Comparing Fermi velocity and density of states near the Fermi level among crystals that contain gold

Using Quantum ESPRESSO with PBEsol, the Fermi velocity and density of states near the Fermi level were calculated for 8 crystals that contain gold, and the results are gathered in the table.

\begin{tabular}{lrr}
\hline
crystal & mean Fermi velocity (×10⁵ m/s) & DOS within 0.2 eV of the Fermi level (states/eV per atom) \\
\hline
Ti2AuPd (Pmm2) & 2.647 & 1.129 \\
AuPt3 (Cmmm) & 3.963 & 1.157 \\
MgAg2Au (Heusler) & 12.544 & 0.290 \\
BeAu2 (I4/mmm) & 11.086 & 0.247 \\
AlAuTe2 (P-3m1) & 6.931 & 0.358 \\
Zn2Au (antifluorite) & 11.526 & 0.355 \\
Zn2NiAu (Heusler) & 8.318 & 0.415 \\
GaCu2Au (Heusler) & 11.786 & 0.273 \\
\hline
\end{tabular}

The Fermi velocity spans from 2.647 ×10⁵ m/s for Ti2AuPd up to 12.544 ×10⁵ m/s for MgAg2Au. There is a general trend for the density of states near the Fermi level to be lower where the Fermi velocity is higher. Still, there are departures from the trend, such as MgAg2Au and BeAu2. Here MgAg2Au has the higher Fermi velocity, at 12.544 ×10⁵ m/s against 11.086 ×10⁵ m/s, while its density of states near the Fermi level is higher, at 0.290 states/eV per atom against 0.247 states/eV per atom.